The minimum direct gaps of crystals of space group R-3c compared

For this exercise we take 8 crystals of space group R-3c and tabulate their minimum direct gaps, values that were calculated with rSCAN using VASP. The crystal structures used here had been relaxed beforehand with another method, PBEsol. Only the mean atomic mass does not stem from the calculations, since the formula already determines it.

```
crystal,minimum direct gap (eV),mean atomic mass (u)
NaNO3,3.79,17
Sc2O3,4.87,28
Al2O3,7.00,20
Ga2O3,3.67,37
In2S3,1.37,65
Lu2S3,3.12,89
Cr2O3,2.50,30
Bi2O3,2.97,93
```

The minimum direct gap is largest for Al2O3, at 7.00 eV, and smallest for In2S3, at 1.37 eV. The mean atomic mass and the minimum direct gap tend to move in opposite directions: where the mean atomic mass is higher, the minimum direct gap is usually smaller. One exception is Lu2S3 compared with Cr2O3. Its mean atomic mass of 89 u exceeds the 30 u of Cr2O3, while its minimum direct gap of 3.12 eV is larger than the 2.50 eV of Cr2O3.